Below you find the minimum direct gaps for 8 crystals that contain nitrogen. The numbers are calculated values. We used LDA in GPAW 26.7.0. The crystal structures were relaxed beforehand with a different method, PBEsol. Unlike the other columns, the mean atomic mass depends only on the formula.

| crystal | mean atomic mass (u) | minimum direct gap (eV) |
|---|---|---|
| Zr2SN2 (P6_3/mmc) | 48.50 | 1.567 |
| Ga3AlN4 (P-43m) | 36.52 | 2.495 |
| ZnGeN2 (P2_1/c) | 41.51 | 1.703 |
| Si5GeN8 (I-4) | 23.22 | 3.736 |
| SrBe2N2 (I4/mcm) | 26.73 | 2.046 |
| Ga3InN4 (P-43m) | 47.50 | 1.120 |
| SrHfC3N6 (R3) | 35.11 | 3.495 |
| NaLi3H8N4 (I-4) | 6.74 | 2.665 |

Crystals with a larger minimum direct gap tend to have a lower mean atomic mass. Zr2SN2 and Ga3InN4 break the pattern. Zr2SN2 has the larger minimum direct gap, at 1.567 eV against 1.120 eV. Its mean atomic mass, 48.50 u, is higher than the 47.50 u of Ga3InN4.